### Table of change in volume per atom and distance to the site's neighbours: point defects in crystals that contain carbon

Here you will find 10 point defects in crystals that contain carbon together with their change in volume per atom and distance to the site's neighbours. Every value comes from a GFN1-xTB calculation run in tblite.

| crystal | crystal structure | defect | change in volume (%) | mean distance to neighbours (Å) |
|---|---|---|---|---|
| TiSi4C5 | R3m | P-doped, cell of 40 atoms | −0.823 | 1.88 |
| Ti4CN | Cmmm | W-doped, cell of 24 atoms | −2.250 | 2.12 |
| Si3SnC4 | R3m | In-doped, cell of 32 atoms | 0.664 | 2.17 |
| Ti5CN4 | R-3m | 8.33% O | 0.711 | 2.18 |
| Ti2CN | R-3m | Hf-doped, cell of 28 atoms | 1.040 | 2.20 |
| Si4SnC5 | R3m | P-doped, cell of 40 atoms | 2.553 | 2.23 |
| Ti6C5N | P-3m1 | 4.17% Hf | 0.875 | 2.24 |
| GeC | zinc blende | 12.5% P | 9.986 | 2.32 |
| Si3Ge2C | P3m1 | 16.7% Ga, +2.25% biaxial strain in the (0001) plane | 2.094 | 2.32 |
| Ti3CN2 | P-3m1 | Se-doped, cell of 24 atoms | 7.234 | 2.38 |

On the whole, distance to the site's neighbours and change in volume per atom rise together here: a larger distance to the site's neighbours usually comes with a larger change in volume per atom. An example that goes the other way: the distance to the site's neighbours of W-doped Ti4CN (2.12 Å) is larger than that of P-doped TiSi4C5 (1.88 Å), and still W-doped Ti4CN has a smaller change in volume per atom, −2.250 % compared with −0.823 %.